The band gaps given below for 8 crystals of space group Cm were obtained from HSE06 calculations performed with the unnamed code. Structural relaxation had been carried out with PBEsol before the present calculations. We note that the mean atomic mass follows from the composition and was not computed.

```
crystal      mean atomic mass (u)  band gap (eV)
TiNb2MoS8                    48.8           0.00
TiNb2VO8                     34.4           0.00
Al3SbAsP                     51.4           1.53
AlGa3In2As6                  76.3           1.03
Si7Sn                        39.4           0.79
FeCo3Si2                     48.1           0.00
SiGe                         50.4           1.01
ZnCd3HgS5                    76.3           1.84
```

- AlGa3In2As6 and SiGe have almost the same band gap (1.03 eV and 1.01 eV) but clearly different values of mean atomic mass (76.3 u and 50.4 u).
- Crystals with a larger band gap generally also have a higher mean atomic mass, although the trend is not without exceptions.
- Si7Sn and TiNb2MoS8 depart from this trend: Si7Sn has the larger band gap (0.79 eV against 0.00 eV), yet its mean atomic mass is lower (39.4 u against 48.8 u).